**Calculated longitudinal speed of sound and maximum zone-centre phonon frequency without LO shift for a set of crystals that contain phosphorus**

MACE calculations with MACE-MPA-0+D3(BJ) give the longitudinal speed of sound and maximum zone-centre phonon frequency without LO shift of the 13 crystals that contain phosphorus listed here.

| crystal | structure | longitudinal speed of sound (km/s) | max. phonon at Γ, no LO shift (cm⁻¹) |
|---|---|---|---|
| Al6SbAs2P3 | Cm | 6.6 | 433.9 |
| Al2Ga4Sb3P3 | Pmm2 | 5.0 | 407.4 |
| In8As5P3 | P2 | 4.3 | 320.1 |
| CaAgPO4 | Cmcm | 5.8 | 1028.3 |
| TaNbP2 | Imm2 | 6.9 | 336.3 |
| ZnSnAsP | I2_12_12_1 | 4.7 | 323.6 |
| Al4Ga4PN7 | Cm | 7.5 | 742.0 |
| AgBiPI | R3m | 2.7 | 212.1 |
| In5Sb2As2P | Imm2 | 3.7 | 315.0 |
| In4SbAsP2 | P-42m | 4.1 | 302.7 |
| Al3AsP2 | P3m1 | 7.3 | 444.4 |
| SrHgPBr | Pmm2 | 3.1 | 315.1 |
| Ga2In4Sb3P3 | Cm | 4.1 | 330.7 |

Where the maximum zone-centre phonon frequency without LO shift is higher, the longitudinal speed of sound is usually higher too. Counter to this, the longitudinal speed of sound of CaAgPO4 (5.8 km/s) is lower than that of TaNbP2 (6.9 km/s), although CaAgPO4 has the higher maximum zone-centre phonon frequency without LO shift (1028.3 cm⁻¹ against 336.3 cm⁻¹). Extremes of maximum zone-centre phonon frequency without LO shift: CaAgPO4 at 1028.3 cm⁻¹ and AgBiPI at 212.1 cm⁻¹.